The table lists the band gap and volume per atom of 9 crystals of space group P-4m2, calculated with TPSS in VASP 6.6.1. Unlike the other columns, the mean atomic mass follows directly from the formula.

| crystal | mean atomic mass (u) | band gap (eV) | volume per atom (Å³) |
|---|---|---|---|
| SiC3 | 16.03 | 1.4 | 8.06 |
| CdZnS2 | 60.48 | 1.6 | 22.87 |
| ScInSnC2 | 60.50 | 0.0 | 20.56 |
| GaInP2 | 61.62 | 0.9 | 23.31 |
| In2PN | 68.66 | 0.0 | 20.65 |
| Mg4Te3Se | 69.87 | 2.4 | 32.31 |
| GaInAs2 | 83.60 | 0.0 | 26.17 |
| Ge3Sn | 84.15 | 0.0 | 26.66 |
| GaInSb2 | 107.02 | 0.0 | 32.62 |

In this set, the volume per atom is largest for GaInSb2 (32.62 Å³) and smallest for SiC3 (8.06 Å³). Looking across the table, mean atomic mass and volume per atom mostly move together, a higher mean atomic mass usually meaning a larger volume per atom. ScInSnC2 runs against this trend: its mean atomic mass is higher than that of CdZnS2 (60.50 u against 60.48 u), yet its volume per atom, at 20.56 Å³, is smaller than the 22.87 Å³ of CdZnS2. The series GaInP2 23.31 Å³, GaInAs2 26.17 Å³, GaInSb2 32.62 Å³ shows the volume per atom going up at each step down the group.